**A table of Fermi velocity and maximum atomic spin moment for crystals that contain cobalt**

The table below lists the Fermi velocity and maximum atomic spin moment of 12 crystals that contain cobalt, all calculated with r2SCAN+rVV10 in VASP. Before the calculations, the structures were relaxed with a different method, PBE.

```
crystal,structure,mean Fermi velocity (×10⁵ m/s),max. spin moment of an atom (μB)
Fe3Co,Fm-3m,5.486,2.81
CoAg2Sb,Heusler,5.473,1.95
FeCo3,Cu3Au type,4.941,2.88
TaNbCo2,P4/mmm,4.904,1.67
CoPt,P4/mmm,4.441,2.16
CoIr,R-3m,3.986,2.10
CoPd,R-3m,3.641,2.12
Co2NiPt,Pmmm,3.457,2.04
Co2NiIr,Pmm2,3.164,2.03
Co2NiIr,R-3m,3.132,2.04
Mn2CoGe,F-43m,2.842,3.35
AlCoAg2,Heusler,2.377,1.74
```

Sorting the crystals by Fermi velocity gives no clear ordering of the maximum atomic spin moment. The largest maximum atomic spin moment in the table belongs to Mn2CoGe, at 3.35 μB, while TaNbCo2 has the smallest, at 1.67 μB.